Logged here are 19 crystals that contain terbium with their formation energy and volume per atom, computed at the PBE level using VASP. Mean atomic masses are worked out from the formulae alone and are not part of the computed results.

| crystal | structure | formation energy (eV/atom) | volume per atom (Å³) | mean atomic mass (u) |
|---|---|---|---|---|
| La3TbV8As8 | P4/mmm | -0.792 | 18.91 | 79.1 |
| Tb3Fe2SiGe | Pbcm | -0.489 | 19.73 | 98.5 |
| Tb2CdNi2 | P4/mbm | -0.434 | 20.08 | 109.5 |
| Tb3Ni4Ge4 | Immm | -0.723 | 16.98 | 91.1 |
| TbAl4Ni | Cmcm | -0.553 | 17.34 | 54.3 |
| Tb3Ga8Ni2Ir | Immm | -0.617 | 17.65 | 96.0 |
| Tb2Ni5Cu3Au2 | Pmmm | -0.313 | 15.42 | 99.7 |
| Tb4Ni13C4 | Cmmm | -0.343 | 12.94 | 68.9 |
| TbAl6Co6 | Immm | -0.430 | 13.61 | 51.9 |
| TbV2Ir3 | Imma | -0.483 | 17.09 | 139.6 |
| Tb3MnB7 | Cmcm | -0.581 | 11.58 | 55.2 |
| TbNi2Sn2 | P4/nmm | -0.492 | 19.46 | 102.7 |
| TbV6In4Ge2 | P6/mmm | -0.147 | 17.82 | 82.2 |
| Tb2Mg4Al5Fe3 | Ama2 | -0.108 | 18.35 | 51.3 |
| Tb5Fe6Pb18 | F-43m | 0.010 | 25.31 | 167.6 |
| Tb3Ni7B2 | P6_3/mmc | -0.498 | 13.32 | 75.8 |
| Tb7Ni4Sn13 | P4/m | -0.575 | 23.54 | 120.4 |
| TbCoSn | Pnma | -0.484 | 20.50 | 112.2 |
| Tb4Mn3C6 | R-3m | 0.438 | 13.84 | 67.1 |

The highest formation energy in the table belongs to Tb4Mn3C6 (0.438 eV/atom), and the lowest to La3TbV8As8 (-0.792 eV/atom). Formation energy and mean atomic mass do not appear to be connected in any clear way across these crystals. Although the formation energy of Tb3MnB7 (-0.581 eV/atom) is close to that of Tb7Ni4Sn13 (-0.575 eV/atom), the mean atomic mass is quite different, 55.2 u for Tb3MnB7 and 120.4 u for Tb7Ni4Sn13.